## Minimum direct gaps in crystals that contain boron, calculated values

The table lists the minimum direct gaps of 10 crystals that contain boron, calculated with HSE06@PBE in GPAW. All structures come from an earlier relaxation with PBEsol. No calculation is needed for the mean atomic mass, which the formula fixes.

```
crystal     structure  minimum direct gap (eV)  mean atomic mass (u)
NaBH4           F-43m                     8.10                     6
BP        zinc blende                     4.32                    21
NbBO4        I4_1/amd                     4.89                    28
AlGa2BN4           Cm                     4.14                    29
Ga2B2PN3         Amm2                     1.58                    29
GaBP2            P3m1                     1.84                    36
B3SbP2          I-4m2                     1.15                    36
Al2InBP4         Pmm2                     1.32                    38
Al2BAs2P        I-4m2                     1.77                    41
Ga5BP6             Cm                     2.32                    45
```

- The largest minimum direct gap is found for NaBH4 and the smallest for B3SbP2, with 8.10 eV and 1.15 eV.
- Crystals with a higher mean atomic mass tend to have a smaller minimum direct gap, though not in every case.
- Compared with B3SbP2, Ga5BP6 has the higher mean atomic mass (45 u against 36 u) and still the larger minimum direct gap (2.32 eV against 1.15 eV).
- Likewise, GaBP2 does not follow the tendency relative to Ga2B2PN3. Its mean atomic mass is higher (36 u against 29 u), and its minimum direct gap is nevertheless larger (1.84 eV against 1.58 eV).